Densities of states near the Fermi level for a set of crystals that contain selenium

This file holds densities of states near the Fermi level for 12 crystals that contain selenium. The values come from PBE calculations run in VASP. Structure relaxation was done with PBE+D3(BJ) prior to the calculations listed here. Mean atomic mass comes from the chemical formula, not from the calculations.

```json
[
  {"crystal": "NbTeSe", "structure": "P6_3mc", "mean atomic mass (u)": 99.83, "DOS within 0.2 eV of the Fermi level (states/eV per atom)": 0.99},
  {"crystal": "TaReSe2S2", "structure": "P-6m2", "mean atomic mass (u)": 98.20, "DOS within 0.2 eV of the Fermi level (states/eV per atom)": 0.67},
  {"crystal": "ReMoSe2S2", "structure": "P3m1", "mean atomic mass (u)": 84.04, "DOS within 0.2 eV of the Fermi level (states/eV per atom)": 0.48},
  {"crystal": "Ga4Te3Se3", "structure": "P2/m", "mean atomic mass (u)": 89.86, "DOS within 0.2 eV of the Fermi level (states/eV per atom)": 0.31},
  {"crystal": "TiSnSe4", "structure": "P2/m", "mean atomic mass (u)": 80.41, "DOS within 0.2 eV of the Fermi level (states/eV per atom)": 0.29},
  {"crystal": "GaAuSe2", "structure": "P4/nmm", "mean atomic mass (u)": 106.16, "DOS within 0.2 eV of the Fermi level (states/eV per atom)": 0.27},
  {"crystal": "ZrHfTe2Se2", "structure": "Pm", "mean atomic mass (u)": 113.81, "DOS within 0.2 eV of the Fermi level (states/eV per atom)": 0.21},
  {"crystal": "HfTeSe", "structure": "P-3m1", "mean atomic mass (u)": 128.35, "DOS within 0.2 eV of the Fermi level (states/eV per atom)": 0.21},
  {"crystal": "ZrHfTe2Se2", "structure": "P2/m", "mean atomic mass (u)": 113.81, "DOS within 0.2 eV of the Fermi level (states/eV per atom)": 0.21},
  {"crystal": "GaCuSb2Se5", "structure": "P3m1", "mean atomic mass (u)": 85.74, "DOS within 0.2 eV of the Fermi level (states/eV per atom)": 0.20},
  {"crystal": "GaSbTe2Se", "structure": "R3m", "mean atomic mass (u)": 105.13, "DOS within 0.2 eV of the Fermi level (states/eV per atom)": 0.18},
  {"crystal": "ZrSe3", "structure": "P2_1/m", "mean atomic mass (u)": 82.03, "DOS within 0.2 eV of the Fermi level (states/eV per atom)": 0.10}
]
```

In this table, the mean atomic mass says little about the density of states near the Fermi level. The density of states near the Fermi level is highest for NbTeSe and lowest for ZrSe3. The values are 0.99 states/eV per atom and 0.10 states/eV per atom. Mean density of states near the Fermi level: 0.17 states/eV per atom for the 3 crystals that contain zirconium, 0.40 states/eV per atom for the others.